## Comparison of films that contain carbon by calculated band gap and mean nearest-neighbour distance

The table collects the calculated band gap and mean nearest-neighbour distance of 11 films that contain carbon, obtained with r2SCAN+D3(BJ) as implemented in the unnamed plane-wave code.

\begin{tabular}{lrrrr}
\hline
crystal & crystal structure & film & band gap (eV) & mean nearest-neighbour distance (Å) \\
\hline
HfTaNbC3(010) & Imm2 & 11.2 Å & 0.00 & 2.1862 \\
CO2(001) & P4\_12\_12 & 8.5 Å & 6.32 & 1.3236 \\
CdCN2(11-20) & R-3m & 8.8 Å & 2.55 & 1.4857 \\
Mg3RuC4(100) & Immm & 3.4 Å & 0.00 & 1.7568 \\
SiC(100) & C2/m & 5.0 Å & 0.00 & 1.6841 \\
TiV2C2(11-20) & R-3m & 8.8 Å & 0.00 & 1.9719 \\
ZnCN2(110) & I-42d & 15.5 Å & 3.42 & 1.3988 \\
RbSrCO3F(11-20) & P-6m2 & 5.3 Å & 4.23 & 1.8382 \\
Ag2CO3(001) & P2\_1/m & 4.9 Å & 1.77 & 1.5544 \\
TaC(110) & rock salt & 11.0 Å & 0.00 & 2.1712 \\
TaNbC2(110) & P4/mmm & 6.7 Å & 0.00 & 2.1563 \\
\hline
\end{tabular}

- Values of the mean nearest-neighbour distance range from 1.3236 Å for CO2(001) to 2.1862 Å for HfTaNbC3(010).
- Crystals with a larger mean nearest-neighbour distance tend to have a smaller band gap.
- The tendency does not hold for RbSrCO3F(11-20) and Ag2CO3(001). With a mean nearest-neighbour distance of 1.8382 Å, RbSrCO3F(11-20) exceeds Ag2CO3(001) (1.5544 Å), but its band gap, 4.23 eV, is larger than that of Ag2CO3(001), 1.77 eV.